Listed below are 9 crystals that contain niobium together with their formation energy, maximum atomic spin moment and mean nearest-neighbour distance. Each value is the result of a PBE calculation performed in the unnamed code.

```json
[
  {"crystal": "Nb5Mn5Si6", "structure": "P31m", "formation energy (eV/atom)": -0.42, "max. spin moment of an atom (μB)": 2.682, "mean nearest-neighbour distance (Å)": 2.476},
  {"crystal": "NbMnB4", "structure": "Pmmm", "formation energy (eV/atom)": -0.47, "max. spin moment of an atom (μB)": 2.144, "mean nearest-neighbour distance (Å)": 1.937},
  {"crystal": "Ti2Nb3CrN6", "structure": "Cm", "formation energy (eV/atom)": -1.12, "max. spin moment of an atom (μB)": 1.952, "mean nearest-neighbour distance (Å)": 2.112},
  {"crystal": "Nb2VWO8", "structure": "C2/m", "formation energy (eV/atom)": -2.31, "max. spin moment of an atom (μB)": 1.470, "mean nearest-neighbour distance (Å)": 1.991},
  {"crystal": "Nb2MnFe", "structure": "P4/mmm", "formation energy (eV/atom)": -0.10, "max. spin moment of an atom (μB)": 1.221, "mean nearest-neighbour distance (Å)": 2.652},
  {"crystal": "NbCo3Ir3Mo", "structure": "Pm", "formation energy (eV/atom)": -0.30, "max. spin moment of an atom (μB)": 0.662, "mean nearest-neighbour distance (Å)": 2.601},
  {"crystal": "TaNb2Co8Ni", "structure": "Pmm2", "formation energy (eV/atom)": -0.21, "max. spin moment of an atom (μB)": 0.648, "mean nearest-neighbour distance (Å)": 2.564},
  {"crystal": "TiNbMo2O8", "structure": "C2/m", "formation energy (eV/atom)": -2.26, "max. spin moment of an atom (μB)": 0.625, "mean nearest-neighbour distance (Å)": 2.008},
  {"crystal": "HfTiTaNbO8", "structure": "P-1", "formation energy (eV/atom)": -2.87, "max. spin moment of an atom (μB)": 0.530, "mean nearest-neighbour distance (Å)": 2.025}
]
```

A larger mean nearest-neighbour distance mostly goes together with a higher formation energy in this table. The tendency does not hold for HfTiTaNbO8 and NbMnB4: with 2.025 Å the mean nearest-neighbour distance of HfTiTaNbO8 is larger than the 1.937 Å of NbMnB4, while the formation energy of HfTiTaNbO8, −2.87 eV/atom, is lower than that of NbMnB4, −0.47 eV/atom.